Point defects in crystals that contain silicon, calculated gap between filled and empty levels and maximum atomic spin moment

This record gives calculated gap between filled and empty levels and maximum atomic spin moment for 17 point defects in crystals that contain silicon. The calculations were run in VASP with HSEsol. The geometries used were taken from prior relaxations with PBEsol.

```
crystal	crystal structure	defect	gap between filled and empty levels (eV)	max. spin moment of an atom (μB)
CaFeSi2O6	C2/c	8.33% N	1.85	4.0
Ge2SiN4	R3m	Cr-doped, cell of 28 atoms	2.02	2.0
Si2GeN4	Cc	Cr-doped, cell of 28 atoms	2.50	1.9
SiGeO4	Pmmm	25% Fe	1.79	1.8
SiO2	P6_322	O interstitial, cell of 37 atoms	3.40	1.5
Mg4TiSiO8	P3m1	12.5% F	0.61	0.9
SiGe5N8	Pm	Ge vacancy (site 4 of 5), cell of 27 atoms	0.00	0.8
Si3Ge3N8	P-6	Ge vacancy, cell of 27 atoms	0.85	0.6
MgSiN2	I-42d	Si vacancy, cell of 31 atoms	1.64	0.6
ZnSiO3	Imm2	Zn vacancy, cell of 29 atoms	0.09	0.4
Si5GeN8	Pm	20% Al	0.00	0.3
Si3N4	P31c	N vacancy (site 1 of 4), cell of 27 atoms	1.30	0.2
OsSi	R3	12.5% Ir, +1% biaxial strain in the (111) plane	0.00	0.2
SiGe2Sn3N8	Pm	Al-doped, cell of 28 atoms	0.00	0.2
La2Si3N4O3	P-42_1m	16.7% B	0.45	0.2
Cs2SiSe3	C2/m	16.7% Al	0.29	0.2
TiSiC2	P3m1	Ta-doped, cell of 36 atoms	0.00	0.1
```

A larger maximum atomic spin moment mostly went together with a larger gap between filled and empty levels. The trend did not hold for the Ge vacancy in SiGe5N8 compared with the N vacancy in Si3N4. Although the Ge vacancy in SiGe5N8 had the larger maximum atomic spin moment (0.8 μB versus 0.2 μB), its gap between filled and empty levels (0.00 eV) was smaller than that of the N vacancy in Si3N4 (1.30 eV).